This brief collects calculated values of electron affinity, ionisation energy and minimum direct gap for 10 films that contain tellurium. All calculations were done with PBEsol in Quantum ESPRESSO 7.5.

| crystal | crystal structure | film | electron affinity (eV) | ionisation energy (eV) | minimum direct gap (eV) |
|---|---|---|---|---|---|
| Cd3Hg2Te5(100) | I-4m2 | 6.9 Å | 4.017 | 5.05 | 1.031 |
| Cs2Te(001) | Pnma | 17.1 Å | 1.354 | 3.11 | 1.771 |
| GaAuTeSe(11-20) | R3m | 4.3 Å | 3.834 | 5.45 | 1.614 |
| Zn5TeSeS3(010) | Imm2 | 7.9 Å | 3.673 | 5.17 | 1.495 |
| ScInTeS(11-20) | – | 7 Å, Te at the surface | 3.977 | 4.73 | 0.792 |
| Ge4SnTe2S3(11-20) | R3m | 6.0 Å | 4.221 | 4.70 | 0.602 |
| Zn2HgTe2Se(11-20) | P3m1 | 4.3 Å | 3.505 | 5.39 | 1.888 |
| CdTe(110) | – | 14 Å, Te at the surface | 4.007 | 5.22 | 1.216 |
| Ge4SnTe4Se(11-20) | R3m | 4.2 Å | 4.003 | 4.53 | 0.581 |
| InTe(010) | C2/m | 8.9 Å | 4.468 | 4.99 | 0.667 |

As a rule, the electron affinity is smaller where the minimum direct gap is larger, though the trend is not strict. One exception is Cd3Hg2Te5(100). Its minimum direct gap of 1.031 eV is larger than the 0.581 eV of Ge4SnTe4Se(11-20), but its electron affinity, 4.017 eV, is larger than that of Ge4SnTe4Se(11-20), 4.003 eV. The largest minimum direct gap in the table belongs to Zn2HgTe2Se(11-20), at 1.888 eV, and the smallest to Ge4SnTe4Se(11-20), at 0.581 eV.